In the following table, 15 crystals of space group C222 are compared by their density and volume per atom. These values come from calculations with PET-OMat-S in UPET. The mean atomic mass does not come from the calculations, since it is fixed by the chemical formula.

| crystal | density (g/cm³) | volume per atom (Å³) | mean atomic mass (u) |
|---|---|---|---|
| Hf8C5N | 12.632 | 14.10 | 107.28 |
| AlGa5Sb6 | 5.093 | 30.05 | 92.18 |
| In6AsP5 | 4.715 | 26.96 | 76.56 |
| CdNiGe8 | 6.558 | 19.05 | 75.21 |
| Ga3Ge2BiS8 | 4.676 | 20.80 | 58.56 |
| Sc2GeSnSb2S8 | 4.004 | 23.14 | 55.80 |
| AlGa5P6 | 3.723 | 20.87 | 46.79 |
| Ti2NbMoSi8 | 4.981 | 14.15 | 42.44 |
| ZrHfV2O8 | 5.351 | 12.92 | 41.63 |
| Cr2MoSi6 | 5.441 | 12.49 | 40.94 |
| Ti2MoSi6 | 4.786 | 13.89 | 40.02 |
| Sn2CO6 | 3.799 | 16.77 | 38.38 |
| ZrGe3O8 | 5.129 | 11.79 | 36.43 |
| TiGe2O6 | 2.943 | 18.12 | 32.12 |
| ZrTiV2O8 | 4.149 | 12.30 | 30.75 |

Crystals with a higher mean atomic mass mostly have a larger volume per atom as well, although this is a tendency and not a strict rule. Hf8C5N departs from this tendency: its mean atomic mass is higher than that of AlGa5P6 (107.28 u against 46.79 u), yet its volume per atom is smaller (14.10 Å³ against 20.87 Å³). The same kind of deviation appears for ZrHfV2O8 and TiGe2O6. The mean atomic mass of ZrHfV2O8 is higher (41.63 u against 32.12 u), while its volume per atom, 12.92 Å³, is smaller than the value of 18.12 Å³ for TiGe2O6.